The following table contains calculated band gaps for 7 crystals of space group Pmm2. The calculations used LDA (VWN) as implemented in FLEUR. These calculations used structures relaxed in advance with PBE+D3(BJ). The column of mean atomic mass depends only on the formula of each crystal, not on the calculations.

| crystal | band gap (eV) | mean atomic mass (u) |
|---|---|---|
| Nb2WSnSe4S4 | 0.00 | 77.71 |
| NbWSe2S2 | 0.00 | 83.13 |
| SrPbAsBr | 0.23 | 112.41 |
| Ti2BrN2Cl | 0.50 | 39.85 |
| W3MoTe2Se6 | 0.70 | 114.71 |
| Zr2BrN2Cl | 1.74 | 54.30 |
| Hf2BrN2Cl | 1.99 | 83.39 |

The values show no systematic dependence of the band gap on the mean atomic mass. NbWSe2S2 and Hf2BrN2Cl have nearly the same mean atomic mass (83.13 u and 83.39 u) but clearly different values of band gap (0.00 eV and 1.99 eV). Averaged over the 3 crystals that contain chlorine, the band gap is 1.41 eV. Over the other crystals it is 0.23 eV. The band gap increases at every step of the series Ti2BrN2Cl 0.50 eV, Zr2BrN2Cl 1.74 eV, Hf2BrN2Cl 1.99 eV, where a single element moves down its group. Band gaps calculated with LDA (VWN) are usually smaller than measured values.